Computed values of minimum direct gap and ionisation energy across films with (001) faces

For 7 films with (001) faces, the minimum direct gap and ionisation energy were calculated with AM05 using SIESTA 5.4.2. The results are collected in the following table. The crystal structures used in these calculations had previously been relaxed with PBE.

| crystal | crystal structure | film | minimum direct gap (eV) | ionisation energy (eV) |
|---|---|---|---|---|
| K2SnTe3(001) | Cmce | 13.3 Å | 1.20 | 5.030 |
| Zr3HfO8(001) | Immm | 6.9 Å | 3.61 | 7.213 |
| TiO2(001) | Pnma | 18.1 Å | 2.63 | 6.197 |
| Si(001) | Cmcm | 12.8 Å, H-capped | 0.58 | 4.299 |
| Si2Ge(001) | C2/c | 12.9 Å, H-capped | 0.74 | 4.304 |
| Al4GeO8(001) | C2/m | 15.2 Å | 1.76 | 6.624 |
| LuNbO4(001) | P2/c | 10.5 Å | 3.14 | 7.155 |

At the two ends of the range in minimum direct gap are Si(001), with 0.58 eV, and Zr3HfO8(001), with 3.61 eV. There is a general tendency for the minimum direct gap to be larger in crystals with a higher ionisation energy. The tendency does not hold for Al4GeO8(001) and TiO2(001): with 6.624 eV the ionisation energy of Al4GeO8(001) is higher than the 6.197 eV of TiO2(001), while the minimum direct gap of Al4GeO8(001), 1.76 eV, is smaller than that of TiO2(001), 2.63 eV.